A survey of minimum direct gap and ionisation energy in films with (100) faces

For 10 films with (100) faces we collect here the minimum direct gap and ionisation energy, obtained from calculations with PBE in GPAW 26.7.0. Before these calculations, all structures were relaxed with PBEsol.

```
crystal         crystal structure             film  minimum direct gap (eV)  ionisation energy (eV)
CdSO4(100)                 Pmn2_1            9.8 Å                     3.26                     7.5
ZrTiO4(100)                 I-4m2            5.8 Å                     2.75                     6.7
GeO2(100)                P4_12_12            7.4 Å                     2.74                     7.5
Si3GeSn2(100)                Imm2  4.1 Å, H-capped                     1.50                     4.8
Al3In2P5(100)                Imm2            8.0 Å                     1.43                     5.6
MgZnHgTe3(100)               Imm2            8.9 Å                     1.40                     5.2
AlGa2P2N(100)                Imm2            7.2 Å                     0.51                     5.1
Ga3Sb2As(100)               I-4m2           10.6 Å                     0.45                     4.5
In2CuPS2(100)               I-4m2            8.0 Å                     0.39                     4.8
Si3GeC2(100)                 Imm2            8.0 Å                     0.35                     5.1
```

Averaged over the 3 crystals that contain oxygen, the ionisation energy is 7.2 eV, compared with 5.0 eV for the remaining ones. There is a general tendency for the minimum direct gap to be larger where the ionisation energy is higher. One exception is MgZnHgTe3(100): its ionisation energy of 5.2 eV is higher than that of Si3GeSn2(100) (4.8 eV), but its minimum direct gap, 1.40 eV, is smaller than the 1.50 eV of Si3GeSn2(100).